The table lists the minimum direct gaps of 9 crystals of space group P6_3/mmc that contain oxygen, calculated with G0W0@PBE in VASP 6.6.1. All structures were relaxed with PBE before these calculations. The mean atomic mass is not a result of the calculations but follows from the formula.

```
crystal  mean atomic mass (u)  minimum direct gap (eV)
YAuO2                    79.5                     3.83
LaAgO2                   69.7                     4.22
GaAgO2                   52.4                     2.81
GaInO3                   46.5                     2.69
YCuO2                    46.1                     3.77
ScInO3                   41.6                     3.32
AlInO3                   38.0                     4.12
LiNbO2                   33.0                     2.41
LiAlO2                   16.5                     6.02
```

The mean atomic mass and the minimum direct gap show no clear relation in this table.